## Debye temperature, Grüneisen parameter and mean nearest-neighbour distance of crystals of space group Pnma

This table gives calculated Debye temperature, Grüneisen parameter and mean nearest-neighbour distance of 12 crystals of space group Pnma. The calculations were done with PBEsol in VASP.

```
crystal  elastic Debye temperature (K)  Grüneisen parameter at 300 K  mean nearest-neighbour distance (Å)
TiB                              978.4                          1.29                                2.070
CaH2                             605.8                          1.14                                2.269
ZrNiSi                           536.3                          1.65                                2.459
ZrMoSi                           498.5                          1.55                                2.585
HfNiSi                           449.8                          1.69                                2.445
HfWSi                            385.0                          1.62                                2.570
Mg2Ge                            334.1                          1.69                                2.706
LaSi                             312.0                          1.17                                2.800
AlPt                             301.7                          1.57                                2.533
Sr2Ge                            209.8                          1.24                                3.177
BaCl2                            192.4                          1.87                                3.079
LaCu                             167.8                          1.29                                2.756
```

For most crystals, the higher the Debye temperature, the smaller the mean nearest-neighbour distance. The trend does not always hold. ZrMoSi has a higher Debye temperature than AlPt (498.5 K against 301.7 K), yet its mean nearest-neighbour distance is larger: 2.585 Å compared with 2.533 Å. A further case is Sr2Ge against LaCu. Although Sr2Ge has the higher Debye temperature (209.8 K versus 167.8 K), its mean nearest-neighbour distance is larger, at 3.177 Å compared with 2.756 Å for LaCu. At 3.177 Å, the mean nearest-neighbour distance of Sr2Ge is the largest in the table. At 2.070 Å, that of TiB is the smallest.